Table of density, mean nearest-neighbour distance and band gap for crystals of three elements

Here are 10 crystals of three elements with their density, mean nearest-neighbour distance and band gap. The values were calculated with PBE, using CP2K. I should add that the mean atomic mass was not calculated in the runs. You get it from the formula alone. With PBE, expect volumes slightly above measured values and densities slightly below them.

| crystal | mean atomic mass (u) | density (g/cm³) | mean nearest-neighbour distance (Å) | band gap (eV) |
|---|---|---|---|---|
| FeAgAs (P4/nmm) | 80 | 8.4 | 2.461 | 0.00 |
| Mn4Sb3As (P-6m2) | 82 | 6.8 | 2.712 | 0.00 |
| TiPdSi2 (Pmn2_1) | 53 | 6.0 | 2.554 | 0.00 |
| LaHO2 (P2_1/m) | 43 | 5.2 | 1.698 | 3.95 |
| Cd7HgSe8 (P3m1) | 101 | 5.6 | 2.694 | 0.17 |
| Li2AlPb (P4/mmm) | 62 | 5.2 | 2.946 | 0.00 |
| WMo3N4 (P-3m1) | 66 | 10.9 | 2.170 | 0.00 |
| PtPbF6 (R-3m) | 65 | 7.4 | 2.070 | 1.82 |
| ZrSi3O8 (C222) | 25 | 4.1 | 1.823 | 4.23 |
| Si3Ge4Sn (Pmm2) | 62 | 4.3 | 2.457 | 0.21 |

On the whole, the mean nearest-neighbour distance goes down as the band gap goes up: where the band gap is larger, the mean nearest-neighbour distance is mostly smaller. An example that does not fit is Cd7HgSe8, whose band gap of 0.17 eV is larger than the 0.00 eV of WMo3N4, while its mean nearest-neighbour distance, at 2.694 Å, is larger than the 2.170 Å of WMo3N4.